### Shear modulus, effective electron mass and longitudinal speed of sound of crystals that contain barium

I ran WC calculations in SIESTA 5.4.2 for 8 crystals that contain barium. The table gives the resulting shear modulus, effective electron mass and longitudinal speed of sound for each of them.

| crystal | structure | shear modulus (GPa) | electron mass (mₑ) | longitudinal speed of sound (km/s) |
|---|---|---|---|---|
| Ba2ZrPbO6 | P4/mmm | 83.07 | 0.277 | 5.9 |
| BaAu2O2 | I4_1/amd | 17.85 | 0.321 | 3.1 |
| BaS2 | C2/c | 13.74 | 0.352 | 3.9 |
| BaLi2O2 | I4_1/amd | 30.25 | 0.410 | 5.2 |
| Ba2ZrSnO6 | Fm-3m | 95.96 | 0.442 | 6.5 |
| BaSrHf2O6 | Fm-3m | 110.83 | 0.451 | 6.4 |
| BaSrTiSnO6 | F-43m | 105.51 | 0.455 | 7.1 |
| BaTi2SnO6 | Amm2 | 60.13 | 0.896 | 5.5 |

Of all entries, BaSrHf2O6 has the highest shear modulus, at 110.83 GPa, and BaS2 the lowest, at 13.74 GPa. I see a tendency for shear modulus and longitudinal speed of sound to go up together, with some exceptions. Among the exceptions I count BaAu2O2 and BaS2. Here the crystal with the higher shear modulus, BaAu2O2 (17.85 GPa against 13.74 GPa), has the lower longitudinal speed of sound (3.1 km/s against 3.9 km/s). I split the table into the 3 crystals that contain tin and the remaining ones. Their mean shear moduli are 87.20 GPa and 51.15 GPa.